Crystals that contain sulfur compared by band gap, mean nearest-neighbour distance and effective hole mass

We calculated the band gap, mean nearest-neighbour distance and effective hole mass of 7 crystals that contain sulfur. The method was rev-vdW-DF2, and the runs were done in VASP.

| crystal | band gap (eV) | mean nearest-neighbour distance (Å) | hole mass (mₑ) |
|---|---|---|---|
| Bi6Te3Se4S2 (P-1) | 0.7 | 2.895 | 0.262 |
| Zr2HfSe3S3 (P3m1) | 0.5 | 2.601 | 0.287 |
| BiSbSeS2 (R3m) | 0.3 | 2.809 | 0.354 |
| ZrSn4Se2S8 (P3m1) | 0.5 | 2.612 | 0.563 |
| HfSnS4 (P-3m1) | 0.9 | 2.567 | 0.796 |
| ZrSn2S6 (P-3m1) | 0.9 | 2.584 | 0.852 |
| Bi4Se3SCl4 (Pm) | 1.6 | 2.818 | 2.437 |

In the table, Bi4Se3SCl4 has the largest band gap. That value is 1.6 eV. At the other end sits BiSbSeS2, with 0.3 eV. The effective hole mass and the band gap tend to move together. A larger effective hole mass usually comes with a larger band gap. There can be exceptions. Not every pair follows this. For BiSbSeS2, the effective hole mass is 0.354 mₑ, above the 0.262 mₑ of Bi6Te3Se4S2. But the band gap of BiSbSeS2 is 0.3 eV, which is smaller than the 0.7 eV of Bi6Te3Se4S2.